This table lists the volume per atom, band gap and formation energy of 10 crystals of space group Pnma, which I calculated with r2SCAN+D3(BJ) in VASP.

| crystal | volume per atom (Å³) | band gap (eV) | formation energy (eV/atom) |
|---|---|---|---|
| Te2C | 34.8 | 0.877 | 1.1156 |
| Se2C | 29.2 | 2.241 | 0.6611 |
| CS2 | 25.7 | 3.091 | 0.1797 |
| Sb2Te3 | 33.5 | 0.621 | -0.0987 |
| Sb2S3 | 24.5 | 1.467 | -0.3763 |
| BiSI | 31.1 | 2.125 | -0.6488 |
| In2SeS | 28.2 | 1.092 | -0.7018 |
| BiSeCl | 27.9 | 1.971 | -0.7932 |
| MgGeO3 | 9.1 | 3.987 | -2.3638 |
| ScHO2 | 9.8 | 5.226 | -2.8796 |

In this table Te2C reaches the largest volume per atom, 34.8 Å³, while MgGeO3 has the smallest volume per atom, 9.1 Å³. On the whole, a larger volume per atom goes with a smaller band gap in this table.

Se2C has a larger volume per atom than Sb2S3 (29.2 Å³ against 24.5 Å³), yet its band gap is larger (2.241 eV against 1.467 eV). BiSI and In2SeS also go against the tendency. BiSI has the larger volume per atom (31.1 Å³ against 28.2 Å³), yet its band gap of 2.125 eV is larger than that of In2SeS, which is 1.092 eV.